Worked example: defect formation energy and maximum shift of a host atom for point defects in crystals that contain phosphorus

This exercise uses calculated data for 9 point defects in crystals that contain phosphorus. The table gives defect formation energy and maximum shift of a host atom, obtained with r2SCAN in VASP.

```
crystal    crystal structure                                      defect  defect formation energy (eV)  max. shift of a host atom (Å)
Al5GaP6                   Cm  Al vacancy (site 3 of 5), cell of 35 atoms                         5.422                           0.04
Al4SbAs2P                I-4          Sb-on-P antisite, cell of 32 atoms                         1.144                           0.20
Y2PCl3                P4/mmm            P interstitial, cell of 25 atoms                         2.875                           0.25
CdP2                  Pna2_1           Li interstitial, cell of 25 atoms                         0.285                           0.29
AlIn4P5                  R3m   P vacancy (site 2 of 5), cell of 29 atoms                         2.828                           0.48
NiSi3P4                I-42m            P interstitial, cell of 33 atoms                         3.284                           0.88
TiP2S6                  Fdd2                Ti vacancy, cell of 35 atoms                         7.413                           1.33
LaYP2O8                I-4m2   P vacancy (site 1 of 2), cell of 35 atoms                        13.216                           1.51
TaNbP2                    Cm           Kr interstitial, cell of 37 atoms                        12.519                           1.78
```

- Next we compare the defect formation energy with the maximum shift of a host atom. Crystals with a higher defect formation energy mostly have a larger maximum shift of a host atom as well.
- The Al vacancy in Al5GaP6 and the Li interstitial in CdP2 run against this tendency. Although the Al vacancy in Al5GaP6 has the higher defect formation energy (5.422 eV, compared with 0.285 eV for the Li interstitial in CdP2), its maximum shift of a host atom of 0.04 Å is smaller than the 0.29 Å of the Li interstitial in CdP2.
- Of all the crystals, the Kr interstitial in TaNbP2 has the largest maximum shift of a host atom, with 1.78 Å. At the other end stands the Al vacancy in Al5GaP6, with 0.04 Å.
- Consider only the 3 crystals that contain aluminium. Their mean maximum shift of a host atom comes to 0.24 Å. The remaining crystals give a mean of 1.01 Å.